### Computed elastic constant C11, formation energy and shear modulus for a set of crystals of space group P3m1

We report the elastic constant C11, formation energy and shear modulus of 8 crystals of space group P3m1, calculated at the SevenNet-l3i5+D3(BJ) level with SevenNet 0.13.0.

\begin{tabular}{lrrr}
\hline
crystal & C11 (GPa) & formation energy (eV/atom) & shear modulus (GPa) \\
\hline
Ga4TeSe2S & 62.4 & -0.506 & 10.92 \\
Al4Se3S & 90.8 & -0.717 & 14.15 \\
Zn3In2Te6 & 58.9 & -0.297 & 10.45 \\
Ga3InTe4 & 58.5 & -0.291 & 11.45 \\
HfSn3Se6S2 & 98.1 & -0.673 & 17.33 \\
Ga4Se3S & 87.0 & -0.596 & 14.32 \\
GaIn3Se4 & 61.8 & -0.485 & 11.33 \\
In4Se3S & 63.9 & -0.512 & 12.20 \\
\hline
\end{tabular}

In broad terms, the elastic constant C11 tends to be lower where the formation energy is higher. HfSn3Se6S2 and Al4Se3S run counter to this tendency. The formation energy of HfSn3Se6S2 (−0.673 eV/atom) exceeds that of Al4Se3S (−0.717 eV/atom), whereas the elastic constant C11 of HfSn3Se6S2 (98.1 GPa) is higher than that of Al4Se3S (90.8 GPa). The formation energy grows consistently through Al4Se3S −0.717 eV/atom, Ga4Se3S −0.596 eV/atom, In4Se3S −0.512 eV/atom, a sequence in which only one element changes, down a single group.